### Computed change in volume per atom, maximum atomic spin moment, distance to the site's neighbours and density of states near the Fermi level of point defects in crystals that contain titanium

The following table presents the change in volume per atom, maximum atomic spin moment, distance to the site's neighbours and density of states near the Fermi level of 7 point defects in crystals that contain titanium, as calculated with PBEsol using VASP.

| crystal | crystal structure | defect | change in volume (%) | max. spin moment of an atom (μB) | mean distance to neighbours (Å) | DOS within 0.4 eV of the Fermi level (states/eV per atom) |
|---|---|---|---|---|---|---|
| YTiSi | P4/nmm | 12.5% V | −0.9 | 0.175 | 2.6982 | 1.06 |
| Ti2CrN3 | P-3m1 | Mo-doped, cell of 24 atoms | 1.0 | 2.328 | 2.1415 | 0.45 |
| TiCrC2 | R-3m | Fe-doped, cell of 28 atoms | 0.0 | 1.452 | 2.0251 | 0.55 |
| TiFe | CsCl type | 25% Co | 0.6 | 0.559 | 2.5271 | 0.62 |
| TiAl3 | C2/m | Mn-doped, cell of 24 atoms | −1.7 | 2.284 | 2.7671 | 0.61 |
| TiCo2Sn | Heusler | 6.25% Ni | 0.0 | 1.013 | 2.5955 | 0.62 |
| TiAlNi2 | Heusler | Fe-doped, cell of 32 atoms | −0.8 | 2.009 | 2.5825 | 0.85 |

The values of the distance to the site's neighbours span the interval between 2.0251 Å, found for Fe-doped TiCrC2, and 2.7671 Å, found for Mn-doped TiAl3. In general, the change in volume per atom tends to be smaller where the distance to the site's neighbours is larger. TiFe with 25% Co and Fe-doped TiCrC2 do not follow the tendency. The distance to the site's neighbours is 2.5271 Å for TiFe with 25% Co and 2.0251 Å for Fe-doped TiCrC2, so larger for TiFe with 25% Co, while the change in volume per atom of TiFe with 25% Co (0.6 %) is larger than that of Fe-doped TiCrC2 (0.0 %).